Data on change in volume per atom and distance to the site's neighbours for point defects in crystals that contain niobium

The table lists change in volume per atom and distance to the site's neighbours for 10 point defects in crystals that contain niobium, calculated with PET-OMAD-S in UPET.

| crystal | crystal structure | defect | change in volume (%) | mean distance to neighbours (Å) |
|---|---|---|---|---|
| Nb | bcc | 6.25% Mn | −2.667 | 2.742 |
| Nb2CS | P6_3/mmc | Te-doped, cell of 32 atoms | 2.443 | 2.756 |
| TaNb3As2P2 | Cm | 25% S | −0.410 | 2.525 |
| NbC | rock salt | 6.25% N | −0.167 | 2.296 |
| HfNb2Mo3N6 | P-6m2 | 4.17% C | 0.100 | 2.161 |
| Ti3Ta2Nb3C4 | P3m1 | 8.33% Cl | 1.720 | 2.333 |
| TiTa2NbC4 | P2/m | 6.25% B | 0.524 | 2.234 |
| TiNbSi2 | Immm | Mo-doped, cell of 32 atoms | −0.677 | 2.748 |
| HfNbC2 | P4/mmm | Ti-doped, cell of 32 atoms | −1.174 | 2.210 |
| Ta2NbAl9 | Fmmm | W-doped, cell of 36 atoms | −0.692 | 2.797 |

Between change in volume per atom and distance to the site's neighbours there is no evident correlation here. Averaged over the 5 crystals that contain carbon, the change in volume per atom is 0.669 %. Over the others it is −0.869 %. Of all entries, Te-doped Nb2CS has the largest change in volume per atom, 2.443 %, and Nb with 6.25% Mn the smallest change in volume per atom, −2.667 %.